The table lists bulk modulus and volume per atom for 14 crystals that contain gallium. All values were calculated with PET-OMAD-S in UPET.

\begin{tabular}{lrr}
\hline
crystal & bulk modulus (GPa) & volume per atom (Å³) \\
\hline
GaHgSbTe (R3m) & 43.2 & 31.34 \\
GaIn5As6 (Pm) & 54.0 & 27.32 \\
AlGaSbAs (R3m) & 54.3 & 25.62 \\
ZnGaInSe4 (I-4) & 37.3 & 24.82 \\
Ga2In5As6N (R3m) & 60.3 & 24.73 \\
AlGa6Sb2As5 (Cm) & 58.3 & 24.30 \\
NbGaTe2 (P-3m1) & 42.0 & 24.23 \\
Ga2AsP (I-42d) & 71.0 & 21.35 \\
Ga2InAsP2 (P4mm) & 67.0 & 19.09 \\
GaAl3As4 (Pm-3m) & 83.3 & 18.17 \\
Sc2V2AlGaAs2 (P2\_1) & 113.3 & 16.18 \\
GaIn4As3N8 (P3m1) & 123.8 & 14.45 \\
Sc3Al2GaN6 (Cm) & 159.2 & 12.42 \\
AlGaInN3 (Cc) & 167.5 & 12.25 \\
\hline
\end{tabular}

Compare the two ends. GaHgSbTe shows the largest volume per atom, 31.34 Å³. AlGaInN3 shows the smallest volume per atom, 12.25 Å³. Bulk modulus and volume per atom tend to move in opposite directions. Where the bulk modulus is higher, the volume per atom is mostly smaller. One exception is AlGaSbAs compared with NbGaTe2. The bulk modulus of AlGaSbAs is higher (54.3 GPa against 42.0 GPa). Its volume per atom, 25.62 Å³, is still larger than the 24.23 Å³ of NbGaTe2. The same happens with GaHgSbTe and ZnGaInSe4. Here GaHgSbTe has a higher bulk modulus (43.2 GPa, compared with 37.3 GPa for ZnGaInSe4). Its volume per atom, however, is larger. The values are 31.34 Å³ for GaHgSbTe and 24.82 Å³ for ZnGaInSe4.